For 15 crystals that contain sodium, the net spin moments per atom were calculated in VASP 6.6.1 with PBE+U. The results are tabulated here. The mean atomic mass requires no calculation beyond the formula.

| crystal | mean atomic mass (u) | net moment per atom (μB) |
|---|---|---|
| NaMnInF6 (P321) | 34.08 | 0.56 |
| NaZnCoF6 (P4_2nm) | 29.03 | 0.44 |
| Na3Ni2BiO6 (C2/m) | 40.94 | 0.33 |
| NaYCrO4 (Pbcm) | 32.56 | 0.29 |
| NaNbVO4 (C2) | 32.98 | 0.21 |
| Na4Co3Ag2O6 (C2/c) | 38.70 | 0.20 |
| CsNa3V2F12 (P-4m2) | 29.54 | 0.11 |
| Na4Ti3V2O12 (P-3) | 25.21 | 0.10 |
| Na3NiP2O8 (C2/c) | 22.69 | 0.07 |
| NaFe2Ge3O9 (P-1) | 33.10 | 0.07 |
| NaFeGeO4 (P2_13) | 30.78 | 0.00 |
| NaNiGeO4 (P2_12_12_1) | 31.19 | 0.00 |
| RbNa2FeO3 (Pnma) | 33.61 | 0.00 |
| NaCoAg2O3 (P4_2/mnm) | 49.38 | 0.00 |
| RbNa2NiO3 (Pmmn) | 34.02 | 0.00 |

The 3 crystals that contain fluorine have a mean net spin moment per atom of 0.37 μB, the others one of 0.11 μB. No trend links the net spin moment per atom to the mean atomic mass among the listed crystals.

Calculations of this kind say nothing about synthesis. Some of the crystals listed exist only on paper.